We worked through 19 crystals of space group P4/mmm in VASP 6.6.1, computing the mean nearest-neighbour distance and formation energy of each with r2SCAN, and the results went into the table below.

| crystal | mean nearest-neighbour distance (Å) | formation energy (eV/atom) |
|---|---|---|
| Sr2HfTiO6 | 2.138 | −3.59 |
| KLaZr2O6 | 2.226 | −3.54 |
| Ba2ZrNbO6 | 2.227 | −3.39 |
| KYTi2O6 | 2.081 | −3.32 |
| Ba2TaAlO6 | 2.134 | −3.29 |
| La2AlFeO6 | 2.057 | −3.20 |
| CaHgF4 | 2.373 | −2.93 |
| TaAlPb2O6 | 2.087 | −2.50 |
| Sc2ZnGeO6 | 1.970 | −2.13 |
| Cs2InAuI6 | 3.165 | −1.10 |
| BaNa2NCl | 2.630 | −0.87 |
| NaBiS2 | 2.766 | −0.79 |
| Ti2NbRu3 | 2.669 | −0.66 |
| TaNbGa6 | 2.680 | −0.28 |
| SiGePb6O2 | 2.691 | −0.12 |
| Ag6AuPd | 2.868 | −0.07 |
| Al9CuAg2 | 2.784 | 0.04 |
| InCu6Sn | 2.697 | 0.04 |
| Ti2TaAlW4 | 2.746 | 0.09 |

We saw formation energy follow mean nearest-neighbour distance in the main, so that a larger mean nearest-neighbour distance usually went with a higher formation energy. An exception we marked was KLaZr2O6. Its mean nearest-neighbour distance of 2.226 Å was larger than the 1.970 Å of Sc2ZnGeO6, but its formation energy of −3.54 eV/atom came out lower than the −2.13 eV/atom of Sc2ZnGeO6.

Another case like that was Cs2InAuI6 versus SiGePb6O2. The mean nearest-neighbour distance of Cs2InAuI6 came out at 3.165 Å and that of SiGePb6O2 at 2.691 Å, so Cs2InAuI6 was ahead there, but the formation energy of Cs2InAuI6 was lower at −1.10 eV/atom, compared with −0.12 eV/atom for SiGePb6O2. For mean nearest-neighbour distance, the range ran from 1.970 Å for Sc2ZnGeO6 up to 3.165 Å for Cs2InAuI6.